The unnamed code was used with r2SCAN+D3(BJ)-ATM to calculate the volume per atom and minimum direct gap of the 14 crystals that contain titanium tabulated below.

```
crystal            volume per atom (Å³)  minimum direct gap (eV)
TiSi3O8 (Cmmm)                     8.39                     2.23
ZrHf2TiO8 (R3m)                   10.39                     2.42
ZrTi3O8 (Cmmm)                    10.94                     2.47
BaSrTi2O6 (R3m)                   12.38                     2.58
SrCaTi2O6 (Cmmm)                  11.52                     2.60
HfTi3O8 (C222)                    11.99                     2.68
SrTiO3 (P4mm)                     11.87                     2.71
SrCaTi2O6 (Amm2)                  11.68                     2.81
TiGeO4 (I-4m2)                    10.92                     3.07
Ti2SiGeO8 (I-4m2)                 10.02                     3.15
Ba2ZrTiO6 (Pmm2)                  13.89                     3.20
Sr2TiSnO6 (Pmm2)                  12.63                     3.23
ZrTi3O8 (Cm)                      12.57                     3.44
Ba2HfTiO6 (Amm2)                  13.81                     3.53
```

As a rule, though not without exception, a larger volume per atom is accompanied by a larger minimum direct gap in this set. The trend does not hold for BaSrTi2O6 and Ti2SiGeO8. Although BaSrTi2O6 has the larger volume per atom of the two (12.38 Å³ versus 10.02 Å³), its minimum direct gap of 2.58 eV is smaller than that of Ti2SiGeO8 (3.15 eV). ZrTi3O8 (Cmmm) (10.94 Å³) and TiGeO4 (10.92 Å³) are almost matched in volume per atom, yet their minimum direct gap differs noticeably, at 2.47 eV and 3.07 eV respectively. The largest minimum direct gap in the table belongs to Ba2HfTiO6 (3.53 eV), and the smallest to TiSi3O8 (2.23 eV).